Here we have 7 crystals that contain zirconium, and for each one the density, density of states near the Fermi level and volume per atom were calculated with PBE, using VASP 6.6.1.

```
crystal,density (g/cm³),DOS within 0.2 eV of the Fermi level (states/eV per atom),volume per atom (Å³)
ZrB2 (P6/mmm),6.070,0.105,10.289
ZrAlC2 (R-3m),5.104,0.590,11.568
BaSc2ZrS4 (C2/m),4.131,0.403,22.444
ZrTi2Sn2Pb2 (Fmmm),8.536,0.810,23.311
Zr3HfN4 (P4/mmm),8.776,0.320,12.020
Zr2NbO6 (P-3m1),6.271,0.667,10.926
Zr2Si3Ge3C2 (Imm2),4.891,0.391,17.268
```

If you run down the column, Zr3HfN4 has the highest density at 8.776 g/cm³, and BaSc2ZrS4 has the lowest at 4.131 g/cm³. If you try to line up the densities of states near the Fermi level against the densities, no clear pattern comes out for these crystals.